The table lists the static permittivity, bulk modulus, transverse speed of sound and birefringence of 7 crystals that contain indium, calculated with PBEsol in VASP.

| crystal | static relative permittivity | bulk modulus (GPa) | transverse speed of sound (km/s) | birefringence, extraordinary less ordinary index |
|---|---|---|---|---|
| InAlN2 (R-3m) | 28.67 | 215 | 4.5 | 0.1281 |
| AlInO3 (R-3) | 12.11 | 199 | 3.9 | 0.0199 |
| InB3N4 (P-43m) | 13.14 | 278 | 5.3 | 0.0000 |
| Al3InN4 (P-43m) | 9.44 | 183 | 4.6 | 0.0000 |
| ScInO3 (R32) | 16.37 | 176 | 3.5 | -0.0830 |
| LiInO2 (R-3m) | 27.04 | 102 | 2.8 | -0.1795 |
| ScInBi2O6 (R-3) | 41.82 | 98 | 2.7 | -0.2912 |

Compared pair by pair, the crystal whose bulk modulus is higher usually has the higher transverse speed of sound too. InAlN2 and Al3InN4 run counter to this tendency. The bulk modulus of InAlN2 (215 GPa) exceeds that of Al3InN4 (183 GPa), whereas the transverse speed of sound of InAlN2 (4.5 km/s) is lower than that of Al3InN4 (4.6 km/s). The transverse speed of sound ranges from 2.7 km/s for ScInBi2O6 to 5.3 km/s for InB3N4.